The values below are calculated, not measured. They give the elastic constant C12 and Young's modulus of 17 crystals of three elements, from PET-OMAD-S runs in UPET.

| crystal | C12 (GPa) | Young's modulus (GPa) |
|---|---|---|
| Pt6SiGe2 (P-6) | 203.7 | 97 |
| ZrTaN2 (P-6) | 175.5 | 381 |
| Ta4VC5 (R-3m) | 173.1 | 425 |
| SiGe5N8 (I-4) | 159.3 | 262 |
| Al2PN (R-3m) | 159.1 | 146 |
| TaRuSb (half-Heusler) | 154.0 | 158 |
| Li4WO4 (I4/m) | 152.9 | 180 |
| Ag6AsP (P4/mmm) | 93.5 | 81 |
| ZrTaGe2 (R-3m) | 84.5 | 150 |
| YAgSn (P-62m) | 47.6 | 102 |
| MgHfP2 (R-3m) | 45.6 | 123 |
| MgCdSe2 (R-3m) | 40.6 | 86 |
| Li2HfF6 (P-31m) | 29.7 | 93 |
| LiSbS2 (R-3m) | 29.3 | 58 |
| Lu3InP (Pm-3m) | 14.5 | 95 |
| RbMgBi (P4/nmm) | 8.9 | 28 |
| Ca2CdH6 (I4/mmm) | 8.5 | 31 |

Ta4VC5 has the highest Young's modulus in the table, 425 GPa. RbMgBi has the lowest, 28 GPa. The table shows a trend. When the Young's modulus is higher, the elastic constant C12 is mostly higher too. Pt6SiGe2 and Li4WO4 are a counterexample. With 180 GPa against 97 GPa, Li4WO4 has the higher Young's modulus. But its elastic constant C12 is lower: 152.9 GPa, against 203.7 GPa for Pt6SiGe2.